Volume per atom, Debye temperature and minimum optical phonon frequency across a set of crystals of space group Cmmm

Below are the volume per atom, Debye temperature and minimum optical phonon frequency of 9 crystals of space group Cmmm. All values come from calculations with MACE-MPA-0 in MACE 0.3.16.

```
crystal    volume per atom (Å³)  elastic Debye temperature (K)  min. optical phonon at Γ (cm⁻¹)
AgMo                      16.55                          278.9                            81.35
CeNi4Pb                   16.23                          263.5                            31.16
MgBi2O6                   13.59                          368.9                            60.49
Ni2PdPt                   13.29                          349.1                            50.40
SrLiNb2O6                 12.82                          576.1                          -243.82
HfTaO4                    12.36                          376.7                            78.65
Fe3Co2Ni                  11.68                          460.2                            90.86
Mg3ZnO4                    9.76                          730.2                           143.00
Si2GeSnO8                  9.54                          796.3                           149.01
```

Taken over the whole table, a lower Debye temperature is mostly found together with a larger volume per atom. An exception is AgMo against CeNi4Pb: AgMo has the larger volume per atom of the two (16.55 Å³ against 16.23 Å³), yet its Debye temperature of 278.9 K is higher than that of CeNi4Pb (263.5 K).

Phonon frequencies below zero in the table are imaginary frequencies written with a minus sign. They show that the structure, as given, is not stable.